# Point defects in crystals that contain tin, calculated maximum gap near the Fermi level and maximum atomic spin moment

Listed: 12 point defects in crystals that contain tin, with their maximum gap near the Fermi level and maximum atomic spin moment from r2SCAN+rVV10 calculations in VASP. The crystal structures were relaxed beforehand with r2SCAN.

| crystal | crystal structure | defect | max. gap near the Fermi level (eV) | max. spin moment of an atom (μB) |
|---|---|---|---|---|
| Rb2SnCl6 | Fm-3m | Bi-doped, cell of 36 atoms | 2.236 | 0.112 |
| Si3Sn3N8 | C2 | Al-doped, cell of 28 atoms | 1.622 | 0.126 |
| Si3GeSn2N8 | Pm | H interstitial, cell of 29 atoms | 0.636 | 0.164 |
| Si3Ge2SnN8 | Pm | Al-doped, cell of 28 atoms | 2.692 | 0.240 |
| Si4SnC5 | P3m1 | Bi-doped, cell of 40 atoms | 0.325 | 0.291 |
| TiSn3S8 | R-3m | P-doped, cell of 24 atoms | 0.567 | 0.331 |
| Si5SnC6 | C2 | C interstitial, cell of 37 atoms | 0.905 | 0.425 |
| Sn2SeS3 | Imm2 | N-doped, cell of 24 atoms | 0.888 | 0.602 |
| GeSn3O8 | Immm | N-doped, cell of 24 atoms | 1.598 | 0.619 |
| HfSn3O8 | C222 | 12.5% N | 1.858 | 0.628 |
| Si3SnO8 | C2 | Si vacancy (site 1 of 2), cell of 23 atoms | 1.999 | 0.805 |
| SiGe2Sn3N8 | Pm | 16.7% V | 1.125 | 0.953 |

Range of the maximum atomic spin moment: from 0.112 μB for Bi-doped Rb2SnCl6 to 0.953 μB for SiGe2Sn3N8 with 16.7% V. No clear link between maximum gap near the Fermi level and maximum atomic spin moment is visible here. Of the crystals, 3 contain oxygen. Their mean maximum atomic spin moment is 0.684 μB, against 0.360 μB for the others.